**Gallium-doped crystals and their substitution energy and maximum gap near the Fermi level**

Listed here are 9 gallium-doped crystals with their substitution energy and maximum gap near the Fermi level, each obtained from a PBEsol calculation in ABINIT 10.8.3.

| crystal | crystal structure | defect | substitution energy (eV) | max. gap near the Fermi level (eV) |
|---|---|---|---|---|
| C | I4_1/amd | Ga-doped, −1% biaxial strain in the (001) plane, cell of 32 atoms | 8.4 | 2.794 |
| TiO2 | P4_2/mnm | Ga-doped, +1.2% biaxial strain in the (001) plane, cell of 24 atoms | 5.6 | 1.903 |
| Si3Ge3N8 | R3 | Ga-doped, cell of 28 atoms | 2.9 | 2.703 |
| SiC | P6_3mc | Ga-doped, cell of 32 atoms | 2.6 | 1.838 |
| ScAlN2 | C2/m | Ga-doped, +1% biaxial strain in the (001) plane, cell of 32 atoms | 2.2 | 0.709 |
| HfSn3O8 | P2/m | Ga-doped, cell of 24 atoms | 1.8 | 1.796 |
| ZnSiN2 | R3m | Ga-doped, cell of 28 atoms | 1.0 | 0.878 |
| Al6As5P | Cm | Ga-doped, cell of 36 atoms | 0.3 | 1.332 |
| MgZn3O4 | P3m1 | Ga-doped, cell of 48 atoms | -0.2 | 0.744 |

Among these crystals, Ga-doped C has the largest maximum gap near the Fermi level (2.794 eV) and Ga-doped ScAlN2 the smallest (0.709 eV). With some exceptions, the crystals whose substitution energy is higher also show a larger maximum gap near the Fermi level. For Ga-doped ScAlN2 and Ga-doped Al6As5P, things go the other way: Ga-doped ScAlN2 leads in substitution energy with 2.2 eV against 0.3 eV, but its maximum gap near the Fermi level is smaller, at 0.709 eV compared with 1.332 eV. Defect energies are given for neutral defects, with atoms exchanged with the pure elements.